### Electron affinity, minimum direct gap, ionisation energy and surface energy for films with (10-10) faces, as calculated

Calculations with r2SCAN in VASP 6.6.1 give the electron affinity, minimum direct gap, ionisation energy and surface energy for the 14 films with (10-10) faces in the table below.

| crystal | crystal structure | film | electron affinity (eV) | minimum direct gap (eV) | ionisation energy (eV) | surface energy (J/m²) |
|---|---|---|---|---|---|---|
| GaP(10-10) | wurtzite | 10.0 Å | 3.792 | 1.799 | 5.461 | 0.8 |
| CsCdBr3(10-10) | P6_3/mmc | 6.6 Å | 2.160 | 3.894 | 6.054 | 0.1 |
| Ga2InP3(10-10) | P6_3mc | 6.8 Å | 3.839 | 1.481 | 5.320 | 0.7 |
| InN(10-10) | wurtzite | 12.2 Å | 4.872 | 0.350 | 5.222 | 1.4 |
| GaSb(10-10) | wurtzite | 3.8 Å | 3.683 | 1.842 | 5.147 | 0.4 |
| CdSe(10-10) | wurtzite | 7.5 Å | 4.233 | 1.731 | 5.964 | 0.3 |
| AcN(10-10) | wurtzite | 11.0 Å | 1.595 | 0.684 | 1.886 | 0.8 |
| KAgBr2(10-10) | P-3m1 | 7.3 Å | 2.817 | 2.945 | 5.668 | 0.2 |
| ZnSe(10-10) | wurtzite | 3.5 Å | 3.166 | 2.792 | 5.958 | 0.3 |
| KSnAs(10-10) | P6_3mc | 7.1 Å | 2.725 | 0.747 | 3.212 | 0.6 |
| MgS(10-10) | wurtzite | 3.5 Å | 2.369 | 4.398 | 6.617 | 0.5 |
| KBiS2(10-10) | R-3m | 7.2 Å | 4.186 | 0.320 | 4.505 | 0.5 |
| Mg3Zn2CdO6(10-10) | P31m | 5.0 Å | 3.567 | 2.529 | 6.096 | 1.3 |
| ZnS(10-10) | wurtzite | 9.8 Å | 3.378 | 2.835 | 6.213 | 0.5 |

Of all the crystals in the table, MgS(10-10) has the highest ionisation energy, 6.617 eV, and AcN(10-10) the lowest, 1.886 eV. In most of the table, the minimum direct gap grows with the ionisation energy, so that a higher ionisation energy tends to come with a larger minimum direct gap. One exception: Mg3Zn2CdO6(10-10) has a higher ionisation energy than KAgBr2(10-10) (6.096 eV against 5.668 eV), while its minimum direct gap is smaller (2.529 eV against 2.945 eV). Likewise, Ga2InP3(10-10) has a higher ionisation energy than GaSb(10-10) (5.320 eV and 5.147 eV), while its minimum direct gap is smaller: 1.481 eV for Ga2InP3(10-10) and 1.842 eV for GaSb(10-10).